Using VASP 6.6.1 with r2SCAN+rVV10, we calculated the density of states near the Fermi level and formation energy of 7 crystals of space group P3m1. The table summarizes the values. No calculation was needed for the mean atomic mass, since it follows from the formula.

| crystal | DOS within 0.2 eV of the Fermi level (states/eV per atom) | mean atomic mass (u) | formation energy (eV/atom) |
|---|---|---|---|
| ZrTa3Al2C2 | 0.32 | 89.01 | -0.652 |
| MoSnTe4 | 0.55 | 120.84 | -0.019 |
| HfWSe4 | 0.27 | 113.04 | -0.865 |
| ReMoTe3S | 0.46 | 116.17 | -0.173 |
| MoSnSe4 | 0.24 | 88.42 | -0.363 |
| MoSnS4 | 0.23 | 57.15 | -0.576 |
| SnSbBr | 0.19 | 106.79 | -0.218 |

The highest density of states near the Fermi level in the table belongs to MoSnTe4 (0.55 states/eV per atom), and the lowest belongs to SnSbBr (0.19 states/eV per atom). The density of states near the Fermi level and the mean atomic mass mostly move in the same direction. A crystal with a higher density of states near the Fermi level usually also has a higher mean atomic mass. One exception: MoSnSe4 has a higher density of states near the Fermi level than SnSbBr (0.24 states/eV per atom against 0.19 states/eV per atom), while the mean atomic mass of MoSnSe4 is lower (88.42 u against 106.79 u). The series MoSnS4 0.23 states/eV per atom, MoSnSe4 0.24 states/eV per atom, MoSnTe4 0.55 states/eV per atom replaces one element by the next one down its group. The density of states near the Fermi level increases at every step.